For this exercise I calculated the formation energy, isotopically pure lattice thermal conductivity at 300 K and volume per atom of 8 crystals of space group P6_3mc with PET-OMat-S, running UPET 0.3.1, and collected the results in the table below. The mean atomic mass column is taken from the formula, not from the calculations.

```
crystal  formation energy (eV/atom)  lattice thermal conductivity at 300 K, single isotopes (W/(m K))  volume per atom (Å³)  mean atomic mass (u)
LiMgSb                       −0.487                                                               3.1                24.633                  51.0
ZnHgS2                       −0.434                                                               2.1                23.419                  82.5
ZnBeS2                       −0.891                                                              24.2                17.304                  34.6
ZnS                          −0.820                                                              29.1                20.215                  48.7
LiBeSb                       −0.257                                                              11.3                17.032                  45.9
LiZnSb                       −0.370                                                               1.6                20.739                  64.7
SiC                          −0.263                                                             361.7                10.492                  20.0
CdZnS2                       −0.703                                                               9.4                23.091                  60.5
```

Of all entries, SiC has the highest isotopically pure lattice thermal conductivity at 300 K, at 361.7 W/(m K), and LiZnSb the lowest, at 1.6 W/(m K). I see a tendency for mean atomic mass and isotopically pure lattice thermal conductivity at 300 K to move in opposite directions, with some exceptions. Among the exceptions I count ZnHgS2 and LiZnSb. Here the crystal with the higher mean atomic mass, ZnHgS2 (82.5 u against 64.7 u), has the higher isotopically pure lattice thermal conductivity at 300 K (2.1 W/(m K) against 1.6 W/(m K)). The 5 crystals that contain zinc have a mean isotopically pure lattice thermal conductivity at 300 K of 13.3 W/(m K). For the others the mean is 125.4 W/(m K).